Collected here are 9 films with (010) faces together with their density of states near the Fermi level, work function and surface energy, as calculated in CP2K 2026.2 with LDA.

```
crystal          crystal structure    film  DOS within 0.2 eV of the Fermi level (states/eV per atom)  work function (eV)  surface energy (J/m²)
Mo2C(010)                     Pbcn   9.0 Å                                                        0.7                 4.6                    3.6
VNi2(010)                     Immm   8.8 Å                                                        1.2                 4.7                    3.6
ZrTiMo2C4(010)                C2/m   7.7 Å                                                        0.5                 4.1                    3.4
TiCoNi2Si2(010)             Pmc2_1   6.8 Å                                                        0.8                 4.2                    2.7
CoNi3Si2(010)               P2_1/m   3.7 Å                                                        1.1                 4.9                    2.7
VCrAs2(010)                 Pmc2_1  18.5 Å                                                        0.7                 3.6                    2.6
Ni2SiGe(010)                P2_1/m   8.4 Å                                                        0.4                 4.8                    2.1
TiGe2(010)                    Fddd   6.4 Å                                                        0.5                 4.7                    1.6
Al3Ni(010)                    C2/m   8.3 Å                                                        0.4                 4.3                    1.3
```

The surface energy and the density of states near the Fermi level largely go together: a higher surface energy usually comes with a higher density of states near the Fermi level. Not every pair fits, however. Compared with CoNi3Si2(010), Mo2C(010) has the higher surface energy, 3.6 J/m² against 2.7 J/m², and still its density of states near the Fermi level of 0.7 states/eV per atom is lower than the 1.1 states/eV per atom of CoNi3Si2(010).